# Computed minimum direct gaps across crystals that contain hafnium

For 6 crystals that contain hafnium, the minimum direct gaps were calculated with LDA, using Quantum ESPRESSO, and the results are collected in the table. Lattice and atomic positions were taken from an earlier relaxation carried out with PBEsol. Unlike the other columns, the mean atomic mass needs no calculation. It is fixed by the chemical formula.

```
crystal            minimum direct gap (eV)  mean atomic mass (u)
HfTiO4 (R-3m)                        1.779                 48.39
HfSn3O6 (P4/mmm)                     1.790                 63.06
Ba2HfTiO6 (Pmm2)                     2.650                 59.70
BaZrHfPbO6 (Pmm2)                    3.737                 71.02
Zr3HfO8 (P-42m)                      4.174                 48.35
SrHfO3 (I4/mcm)                      4.186                 62.82
```

Between the mean atomic mass and the minimum direct gap, no consistent trend can be seen here. In the minimum direct gap column, the top value is found for SrHfO3 and the bottom value for HfTiO4, 4.186 eV and 1.779 eV respectively. Close agreement in mean atomic mass between HfTiO4 and Zr3HfO8, at 48.39 u and 48.35 u, is not matched in minimum direct gap, which comes to 1.779 eV and 4.174 eV respectively.